For 7 crystals that contain oxygen, the net spin moment per atom, formation energy and effective electron mass were calculated with Quantum ESPRESSO at the PBE level and are given in the table. The mean atomic mass is not a result of the calculations. It follows directly from the chemical formula.

| crystal | structure | net moment per atom (μB) | formation energy (eV/atom) | electron mass (mₑ) | mean atomic mass (u) |
|---|---|---|---|---|---|
| Li2CuW2O8 | P-1 | 0.077 | -1.938 | 1.203 | 44 |
| Mn2CdO4 | Fddd | 0.000 | -1.521 | 0.910 | 41 |
| Li2NbCr3O8 | R-3m | 0.643 | -2.200 | 0.926 | 28 |
| ScCrO3 | R32 | 0.600 | -2.701 | 1.803 | 29 |
| InFe2BiO6 | R3 | 0.000 | -1.288 | 1.353 | 53 |
| Ti2MnCdO6 | R3 | 0.500 | -2.345 | 2.186 | 36 |
| CrInO3 | R3c | 0.600 | -1.709 | 0.378 | 43 |

There is a tendency for the mean atomic mass to be lower in crystals whose net spin moment per atom is larger. The trend is broken by Li2CuW2O8 and Mn2CdO4. With 0.077 μB, Li2CuW2O8 has a larger net spin moment per atom than Mn2CdO4 with 0.000 μB, but the mean atomic mass of Li2CuW2O8 (44 u) is higher than that of Mn2CdO4 (41 u). Averaged over the 3 crystals that contain chromium, the net spin moment per atom is 0.614 μB, compared with 0.144 μB for the remaining crystals.